Transverse speed of sound and shear modulus of crystals of four elements

Here you will find calculated values of the transverse speed of sound and shear modulus for 11 crystals of four elements. The calculations were done with SevenNet-l3i5+D3(BJ) in SevenNet.

```
crystal	structure	transverse speed of sound (km/s)	shear modulus (GPa)
Hf2GeSnO8	Immm	3.467	95.53
Y4HfTi3O14	R-3m	4.069	93.09
Mg2TiSiO6	R3	4.929	92.96
ScGaIn2O6	P-3m1	3.250	62.24
BaSrSO	R3m	2.547	30.76
Ca8BiAs3O2	Amm2	2.658	28.35
Ga3In2SbAs4	R3m	2.009	21.87
InCu2BSe4	I-4	1.913	21.12
Li2Ga2SeS3	C2	2.361	18.84
Bi2Sb4Te8Se	Cm	1.521	16.26
RbInH8N4	P4/n	1.751	8.63
```

Of all crystals in the table, Hf2GeSnO8 has the highest shear modulus (95.53 GPa) and RbInH8N4 the lowest (8.63 GPa). There is a tendency, with some exceptions, for the shear modulus to be higher in crystals where the transverse speed of sound is higher.

Mg2TiSiO6 and Hf2GeSnO8 go against this tendency. The transverse speed of sound of Mg2TiSiO6 (4.929 km/s) is higher than that of Hf2GeSnO8 (3.467 km/s), yet its shear modulus (92.96 GPa) is lower than the shear modulus of Hf2GeSnO8 (95.53 GPa). Among the crystals, 6 contain oxygen. Their mean shear modulus is 67.16 GPa, compared with 17.34 GPa for the others.